Computed density and mean nearest-neighbour distance of selected crystals of space group P6/mmm

For 8 crystals of space group P6/mmm, the density and mean nearest-neighbour distance were calculated in GPAW with WC. The results are tabulated here.

```json
[
  {"crystal": "ScP2", "density (g/cm³)": 3.64, "mean nearest-neighbour distance (Å)": 2.53},
  {"crystal": "ZrCo6Si6", "density (g/cm³)": 6.62, "mean nearest-neighbour distance (Å)": 2.36},
  {"crystal": "WB2", "density (g/cm³)": 13.05, "mean nearest-neighbour distance (Å)": 1.96},
  {"crystal": "CrB2", "density (g/cm³)": 5.45, "mean nearest-neighbour distance (Å)": 1.89},
  {"crystal": "MoB2", "density (g/cm³)": 7.51, "mean nearest-neighbour distance (Å)": 1.96},
  {"crystal": "CaCu5", "density (g/cm³)": 6.75, "mean nearest-neighbour distance (Å)": 2.55},
  {"crystal": "NbB2", "density (g/cm³)": 6.96, "mean nearest-neighbour distance (Å)": 2.00},
  {"crystal": "VB2", "density (g/cm³)": 5.19, "mean nearest-neighbour distance (Å)": 1.91}
]
```

For WB2 the density is 13.05 g/cm³, the highest density listed. For ScP2 it is 3.64 g/cm³, the lowest density listed. The density and the mean nearest-neighbour distance show no consistent connection here. Down the group, in the series CrB2 5.45 g/cm³, MoB2 7.51 g/cm³, WB2 13.05 g/cm³, the density increases step by step.